### Computed distance to the site's neighbours and change in volume per atom for point defects in crystals that contain sulfur

The table lists the distance to the site's neighbours and change in volume per atom of 9 point defects in crystals that contain sulfur, all calculated with PBEsol in CP2K.

```
crystal,crystal structure,defect,mean distance to neighbours (Å),change in volume (%)
WS3,ReO3 type,"Nb-doped, cell of 32 atoms",2.367,1.083
Cd3Hg3SeS5,P3m1,6.67% Bi,2.831,2.332
ZnCuTeS,R3m,25% Sb,2.672,5.897
AlAgS2,P3m1,11.1% Ge,2.533,0.997
CdS,zinc blende,"Lu-doped, cell of 32 atoms",2.547,1.607
Ge2TeS,Pm,"Bi-doped, −1% biaxial strain in the (001) plane, cell of 32 atoms",2.929,0.373
PbS2,I4/mcm,"P-doped, cell of 24 atoms",2.118,-0.220
TaPbS2,P6_3/mmc,"Sb-doped, cell of 32 atoms",2.877,-0.537
ZnHgSeS,Pmm2,"12.5% Cl, +3% biaxial strain in the (001) plane",2.774,1.291
```

The change in volume per atom and the distance to the site's neighbours show no clear relation in this table. Of all entries, Bi-doped Ge2TeS shows the largest distance to the site's neighbours (2.929 Å), while P-doped PbS2 shows the smallest (2.118 Å).